**The maximum atomic spin moment and density of states near the Fermi level of point defects in crystals that contain iron**

The table below collects the maximum atomic spin moment and density of states near the Fermi level of 8 point defects in crystals that contain iron, all of which were calculated with r2SCAN in the unnamed plane-wave code. Before these calculations were carried out, the crystal structures had been relaxed with a different method, PBEsol.

| crystal | crystal structure | defect | max. spin moment of an atom (μB) | DOS within 0.4 eV of the Fermi level (states/eV per atom) |
|---|---|---|---|---|
| MnFe2Ni5Pd4 | Pmm2 | 20% Co | 3.7 | 0.572 |
| MnFe2Co4Ni5 | Pmmm | 25% Cu | 3.3 | 0.667 |
| FeNi6Pt | P4/mmm | Fe-on-Ni antisite (next to 8 Ni and 4 Pt), cell of 32 atoms | 3.2 | 0.873 |
| FePdPb4 | I422 | 12.5% Cu | 3.1 | 0.530 |
| Fe8Co3Ni | Pm-3m | In-doped, cell of 24 atoms | 3.0 | 0.561 |
| HfFeGe | P-62m | Ge vacancy (next to 6 Fe and 3 Hf), cell of 26 atoms | 2.3 | 0.568 |
| Fe2Co3Ni3 | Fmmm | 8.33% Al | 3.0 | 0.654 |
| Fe3Sn | Fm-3m | Fe-on-Sn antisite, cell of 32 atoms | 2.8 | 0.691 |

Within this set, the Fe-on-Ni antisite in FeNi6Pt has the highest density of states near the Fermi level, at 0.873 states/eV per atom, whereas FePdPb4 with 12.5% Cu has the lowest density of states near the Fermi level, at 0.530 states/eV per atom. The density of states near the Fermi level offers little guidance as to the maximum atomic spin moment here, since the two show no clear connection across the table.